### Outward shift of the neighbours and defect formation energy of point defects in crystals that contain cadmium

For 9 point defects in crystals that contain cadmium, we collect here the outward shift of the neighbours and defect formation energy as obtained from MACE-MPA-0+D3(BJ) calculations carried out in MACE 0.3.16.

```
crystal,crystal structure,defect,mean outward shift of neighbours (Å),defect formation energy (eV)
Sr4CdHgGe2,R-3m,"Sr vacancy (next to 3 Cd, 4 Ge and 1 Hg), cell of 31 atoms",-0.6,1.7
Cd3Hg3Se4S2,P3m1,"Hg vacancy (site 1 of 3), cell of 35 atoms",-0.2,1.9
ZnCdSn2O6,R3,"Zn-on-Cd antisite, cell of 40 atoms",-0.1,-0.2
MgZn2CdO4,R3m,"O vacancy (next to 1 Cd and 3 Mg), cell of 31 atoms",-0.1,5.3
CsYCdSe3,Cmcm,"Cd vacancy, cell of 35 atoms",0.0,2.1
Cd2I3Cl,R-3m,"Cd vacancy (next to 2 Cl and 4 I), cell of 23 atoms",0.1,3.0
Cd3TeSeS,P3m1,"Te-on-Se antisite (site 2 of 2), cell of 36 atoms",0.1,0.5
ZnCd3S4,P3m1,"Cd-on-Zn antisite, cell of 32 atoms",0.1,0.2
Zn3CdO4,P3m1,"Cd-on-Zn antisite (site 2 of 3), cell of 32 atoms",0.2,1.0
```

Knowing the outward shift of the neighbours of a crystal in this set says little about its defect formation energy. The largest outward shift of the neighbours in the table belongs to the Cd-on-Zn antisite in Zn3CdO4 (0.2 Å), and the smallest to the Sr vacancy in Sr4CdHgGe2 (−0.6 Å).

These energies describe neutral defects and are referred to the pure elements as the source and sink of atoms.